# Longitudinal speed of sound, bulk modulus and maximum zone-centre phonon frequency without LO shift of crystals of space group R-3m

The table below lists longitudinal speed of sound, bulk modulus and maximum zone-centre phonon frequency without LO shift for 11 crystals of space group R-3m. All values were calculated with PBEsol in Quantum ESPRESSO.

| crystal | longitudinal speed of sound (km/s) | bulk modulus (GPa) | max. phonon at Γ, no LO shift (cm⁻¹) |
|---|---|---|---|
| NaYS2 | 5.2 | 48.7 | 271.9 |
| Ba2NCl | 3.8 | 46.0 | 360.8 |
| NaYO2 | 6.1 | 88.4 | 475.5 |
| Ca2PCl | 5.3 | 38.9 | 276.3 |
| NaYSe2 | 4.1 | 41.5 | 218.3 |
| K4SeS | 3.8 | 19.4 | 177.1 |
| Sr2NCl | 4.8 | 53.4 | 387.9 |
| YTlTe2 | 3.1 | 36.2 | 176.9 |
| NaInSe2 | 3.8 | 42.2 | 200.5 |
| NaScF4 | 5.8 | 65.6 | 479.3 |
| NaInS2 | 4.8 | 51.3 | 284.0 |

- As a general tendency, the maximum zone-centre phonon frequency without LO shift is higher in crystals whose bulk modulus is higher.
- Compare NaInSe2 and Ca2PCl: the bulk modulus is higher for NaInSe2 (42.2 GPa against 38.9 GPa), while the maximum zone-centre phonon frequency without LO shift of NaInSe2 is lower (200.5 cm⁻¹ against 276.3 cm⁻¹).
- Among these crystals, NaYO2 has the highest bulk modulus (88.4 GPa) and K4SeS the lowest (19.4 GPa).
- Replacing one element by its heavier group neighbours lowers the bulk modulus each time: NaYO2 88.4 GPa, NaYS2 48.7 GPa, NaYSe2 41.5 GPa.
- The mean bulk modulus comes to 34.4 GPa across the 3 crystals that contain selenium, and to 53.6 GPa across the others.